I ran rev-vdW-DF2 calculations in CP2K for 12 crystals that contain tellurium, and the table gives the resulting minimum optical phonon frequency and effective electron mass.

```
crystal      structure  min. optical phonon at Γ (cm⁻¹)  electron mass (mₑ)
Ge2Sn2TeSe3         Pm                            26.81                0.28
ScSbTeSe2          R3m                            49.77                0.75
Ca3Te2Se         P-6m2                            59.08                0.45
GeSb2Te3Se         R3m                            40.04                0.12
Sc4GeTe7         P-3m1                            17.76                0.63
LiInTe2          P-4m2                            41.28                0.12
ZnCd3Te4          P3m1                            27.17                0.04
AlGeTe3          P-31m                            52.08                0.09
B2Te5             I4/m                            83.00                0.35
Zn2TeS           P-4m2                          -109.14                0.10
GeSnTeSe           R3m                            62.88                0.28
ScGeBiTe4          R3m                            31.95                0.51
```

The largest effective electron mass in the table belongs to ScSbTeSe2 (0.75 mₑ), and the smallest to ZnCd3Te4 (0.04 mₑ). Within this table, knowing the effective electron mass of a crystal tells one little about its minimum optical phonon frequency. Averaged over the 3 crystals that contain scandium, the effective electron mass is 0.63 mₑ. For the rest of the table the mean is 0.20 mₑ.

As is conventional, the table reports imaginary frequencies with a negative sign. A structure showing one or more of them is not stable in the form considered.